Calculated values of formation energy and Fermi velocity are given below for 13 crystals that contain aluminium. All calculations used LDA and were run in CP2K.

<table>
<tr><th>crystal</th><th>formation energy (eV/atom)</th><th>mean Fermi velocity (×10⁵ m/s)</th></tr>
<tr><td>AlCd (Fd-3m)</td><td>0.219</td><td>13.048</td></tr>
<tr><td>AlGe (Cmmm)</td><td>0.203</td><td>13.998</td></tr>
<tr><td>AlIn (Cmmm)</td><td>0.195</td><td>14.801</td></tr>
<tr><td>Al2In (CdI2 type)</td><td>0.146</td><td>13.186</td></tr>
<tr><td>AlSb (I-4m2)</td><td>0.046</td><td>11.716</td></tr>
<tr><td>AlCu (R-3m)</td><td>-0.139</td><td>9.648</td></tr>
<tr><td>AlCo (R-3m)</td><td>-0.253</td><td>3.374</td></tr>
<tr><td>AlNiCu2 (P2/m)</td><td>-0.266</td><td>5.524</td></tr>
<tr><td>AlCuSe2 (Amm2)</td><td>-0.367</td><td>8.648</td></tr>
<tr><td>Al2CoAg (P4/mmm)</td><td>-0.368</td><td>6.010</td></tr>
<tr><td>TiAl3 (Cu3Au type)</td><td>-0.417</td><td>5.412</td></tr>
<tr><td>YAl3 (Cu3Au type)</td><td>-0.488</td><td>8.325</td></tr>
<tr><td>LaAlGe (P-6m2)</td><td>-0.743</td><td>4.164</td></tr>
</table>

Crystals whose Fermi velocity is higher mostly show a higher formation energy as well. Compare YAl3 with AlCo: Fermi velocity 8.325 ×10⁵ m/s against 3.374 ×10⁵ m/s, formation energy -0.488 eV/atom against -0.253 eV/atom. Here the higher Fermi velocity comes with a lower formation energy, contrary to the tendency. For Fermi velocity, the extremes are AlIn at 14.801 ×10⁵ m/s and AlCo at 3.374 ×10⁵ m/s, the former being the highest and the latter the lowest in the table.